Computed with rev-vdW-DF2 (CP2K 2026.2): effective electron mass and minimum direct gap for 13 crystals that contain strontium.

\begin{tabular}{lrr}
\hline
crystal & electron mass (mₑ) & minimum direct gap (eV) \\
\hline
SrAlSiH (P3m1) & 0.26 & 1.32 \\
NaSrSb (P-62m) & 0.14 & 0.95 \\
SrSnO3 (Imma) & 0.34 & 1.53 \\
SrTiO3 (P4mm) & 0.57 & 2.21 \\
BaSrZrTiO6 (F-43m) & 0.59 & 2.31 \\
SrTiO3 (cubic perovskite) & 0.55 & 2.17 \\
SrAlGaS4 (P4/nbm) & 0.37 & 2.66 \\
SrZrO3 (Pnma) & 0.68 & 3.71 \\
SrTiO3 (Imma) & 0.59 & 1.86 \\
Sr2Bi2Se5 (P-3m1) & 0.18 & 0.58 \\
SrMg2Sb2 (P-3m1) & 0.25 & 1.20 \\
SrO (P4/nmm) & 0.35 & 3.07 \\
Sr2ZnN2 (I4/mmm) & 0.32 & 0.73 \\
\hline
\end{tabular}

SrZrO3 tops the table in minimum direct gap with 3.71 eV, while Sr2Bi2Se5 sits at the bottom with 0.58 eV. Where the minimum direct gap is larger, the effective electron mass is mostly larger as well. Compare SrO and SrTiO3 (Imma): the minimum direct gap of SrO is larger (3.07 eV against 1.86 eV), while its effective electron mass is smaller (0.35 mₑ against 0.59 mₑ). Split the table: the 7 crystals that contain oxygen average 2.41 eV in minimum direct gap, the others 1.24 eV.

Not all of these crystals are known to be makeable, and some exist only as calculations. These results don't settle that.